We calculated the shear modulus, density, mean nearest-neighbour distance and longitudinal speed of sound of 11 crystals of space group P-43m with PET-MAD-S 1.6 in UPET, and the results are listed below.

```
crystal	shear modulus (GPa)	density (g/cm³)	mean nearest-neighbour distance (Å)	longitudinal speed of sound (km/s)
GaIn3Sb4	21.66	5.6	2.74	3.6
Mg4Cu3AuSn4	39.84	6.5	2.69	4.3
Zr4PdPt3Ge4	50.15	9.5	2.67	4.7
Cu4I3Br	14.32	5.7	2.53	3.4
Sr4H7F	31.97	3.2	2.52	5.1
GaAl3As4	39.88	4.1	2.46	5.4
Al4As3P	41.69	3.4	2.42	6.1
Si7Ge	54.11	2.7	2.36	7.6
LiZnN	77.17	4.8	2.13	6.6
Mg4SnN4	89.75	3.9	2.08	7.8
Ga4AsN3	80.25	5.9	2.06	6.4
```

If you sort the crystals by longitudinal speed of sound, the shear modulus generally climbs along with it, if not at every single step. Not every crystal fits, though. GaAl3As4 has a higher longitudinal speed of sound than Zr4PdPt3Ge4 (5.4 km/s against 4.7 km/s), yet a lower shear modulus (39.88 GPa against 50.15 GPa). Si7Ge is a further exception. Its longitudinal speed of sound is higher than that of Ga4AsN3 (7.6 km/s against 6.4 km/s), yet its shear modulus is lower than that of Ga4AsN3 (54.11 GPa against 80.25 GPa). Looking down the shear modulus column, the largest value belongs to Mg4SnN4 (89.75 GPa) and the smallest to Cu4I3Br (14.32 GPa).